**Crystals that contain fluorine: density and band gap**

Calculated values of density and band gap are reported here for 8 crystals that contain fluorine. All calculations used RPBE as implemented in SIESTA.

```json
[
  {"crystal": "AlF3 (R-3c)", "density (g/cm³)": 2.857, "band gap (eV)": 7.304},
  {"crystal": "Cs3SF (Pm-3m)", "density (g/cm³)": 3.779, "band gap (eV)": 1.951},
  {"crystal": "MgMnF4 (Cmmm)", "density (g/cm³)": 3.324, "band gap (eV)": 2.874},
  {"crystal": "InBiF4 (Cmmm)", "density (g/cm³)": 4.915, "band gap (eV)": 1.242},
  {"crystal": "Li2BiAsF12 (P-1)", "density (g/cm³)": 4.001, "band gap (eV)": 2.121},
  {"crystal": "BaPbCl2F2 (R-3m)", "density (g/cm³)": 4.406, "band gap (eV)": 3.566},
  {"crystal": "CaPdF6 (R-3)", "density (g/cm³)": 3.623, "band gap (eV)": 1.880},
  {"crystal": "PdPtF8 (C2)", "density (g/cm³)": 5.482, "band gap (eV)": 0.512}
]
```

Where the band gap is larger, the density is usually lower. BaPbCl2F2 and CaPdF6 do not follow this tendency. BaPbCl2F2 has the larger band gap (3.566 eV against 1.880 eV), but its density is higher (4.406 g/cm³ against 3.623 g/cm³).